# Table of maximum shift of a host atom and density of states near the Fermi level for carbon vacancies

PBEsol calculations in GPAW 26.7.0 gave the maximum shift of a host atom and density of states near the Fermi level listed here for 6 carbon vacancies.

| crystal | crystal structure | defect | max. shift of a host atom (Å) | DOS within 0.4 eV of the Fermi level (states/eV per atom) |
|---|---|---|---|---|
| CrMoC2 | P6_3/mmc | C vacancy, cell of 31 atoms | 0.09 | 0.42 |
| Si5Ge2C | Pmm2 | C vacancy, cell of 31 atoms | 0.22 | 0.18 |
| Ta3NbC4 | I4/mmm | C vacancy (next to 1 Nb and 5 Ta), cell of 31 atoms | 0.05 | 0.33 |
| Ge3C | P3m1 | C vacancy, cell of 35 atoms | 1.51 | 0.20 |
| TaSi3C4 | P3m1 | C vacancy (site 1 of 4), cell of 31 atoms | 0.20 | 0.21 |
| WSiC2 | P3m1 | C vacancy (next to 4 W), cell of 31 atoms | 0.30 | 0.30 |

The C vacancy in Ge3C has the largest maximum shift of a host atom in the table, 1.51 Å, and the C vacancy in Ta3NbC4 the smallest maximum shift of a host atom, 0.05 Å. Maximum shift of a host atom and density of states near the Fermi level mostly run opposite: a larger maximum shift of a host atom usually comes with a lower density of states near the Fermi level. The C vacancy in CrMoC2 goes against this: its maximum shift of a host atom is larger than that of the C vacancy in Ta3NbC4 (0.09 Å against 0.05 Å), yet its density of states near the Fermi level is higher (0.42 states/eV per atom against 0.33 states/eV per atom).